## Distance to the site's neighbours, change in volume per atom and density of states near the Fermi level of point defects in crystals that contain silicon

We calculated distance to the site's neighbours, change in volume per atom and density of states near the Fermi level for 12 point defects in crystals that contain silicon. All values come from PBEsol calculations carried out in the unnamed plane-wave code.

| crystal | crystal structure | defect | mean distance to neighbours (Å) | change in volume (%) | DOS within 0.4 eV of the Fermi level (states/eV per atom) |
|---|---|---|---|---|---|
| Al7Si | P4/mmm | Cd-doped, cell of 64 atoms | 2.88 | 0.84 | 0.4 |
| W2MoSi6 | C2/m | Ni-doped, cell of 45 atoms | 2.57 | -0.09 | 0.3 |
| Ti8Si7Ge | C2/m | Sn-doped, cell of 32 atoms | 2.85 | 2.97 | 0.6 |
| W4Si7Ge | Amm2 | In-doped, cell of 36 atoms | 2.70 | 1.78 | 0.2 |
| ZrTi3Si8 | Amm2 | 4.17% Ge | 2.53 | 0.55 | 0.3 |
| CoNiSiGe | Pmn2_1 | 12.5% Ga | 2.60 | 2.12 | 0.3 |
| NiSi | P2_13 | Ge-doped, cell of 32 atoms | 2.45 | 0.87 | 0.4 |
| ThCoSi3 | I4mm | Al-doped, cell of 25 atoms | 2.35 | 0.84 | 0.4 |
| Ta2Si | I4/mcm | 25% Sn | 2.73 | 5.16 | 0.6 |
| Ni2SiGe | P2_1/m | Zn-doped, cell of 32 atoms | 2.44 | 0.38 | 0.3 |
| Si7Sn3 | R3m | 4.76% As | 2.52 | 0.29 | 0.1 |
| Co3Si | P6_3/mmc | Al-doped, cell of 24 atoms | 2.47 | 2.77 | 1.4 |

There is a general tendency for a larger change in volume per atom to go with a higher density of states near the Fermi level. The comparison of CoNiSiGe with 12.5% Ga with Cd-doped Al7Si runs against the tendency: the change in volume per atom of CoNiSiGe with 12.5% Ga is larger (2.12 % against 0.84 %), whereas its density of states near the Fermi level is lower (0.3 states/eV per atom against 0.4 states/eV per atom). The change in volume per atom ranges from -0.09 % for Ni-doped W2MoSi6 to 5.16 % for Ta2Si with 25% Sn.